**Mean nearest-neighbour distance and surface energy of films that contain cobalt**

For 12 films that contain cobalt, the table gives the mean nearest-neighbour distance and surface energy as calculated in LAMMPS 22 Jul 2025 at the MEAM level.

```
crystal        crystal structure    film  mean nearest-neighbour distance (Å)  surface energy (J/m²)
FeCo3(110)                P4/mmm   5.3 Å                               2.4233                   2.28
FeCo(110)              CsCl type  10.0 Å                               2.4434                   2.48
CoCu(100)                   C2/m  20.6 Å                               2.5071                   1.49
CoCu2(001)                I4/mmm  16.9 Å                               2.5151                   1.39
Fe2CoNi(100)               I-4m2   5.2 Å                               2.4819                   2.32
FeCoNi(100)                 I4mm   6.2 Å                               2.4056                   2.16
Fe2Co(010)                  Fmmm   7.9 Å                               2.4227                   2.28
Fe5Co2(110)                 C2/m   7.7 Å                               2.4037                   2.42
CoPt(11-20)              WC type   5.4 Å                               2.5636                   2.33
AlCo(110)              CsCl type  16.1 Å                               2.4366                   1.77
MnCoNi2(110)                Pmmm   4.1 Å                               2.4350                   1.59
Fe3Co2Ni(110)             P4/mmm   6.1 Å                               2.4306                   2.24
```

The mean nearest-neighbour distance is largest for CoPt(11-20), at 2.5636 Å, and smallest for Fe5Co2(110), at 2.4037 Å. The surface energy does not follow the mean nearest-neighbour distance in any clear way here.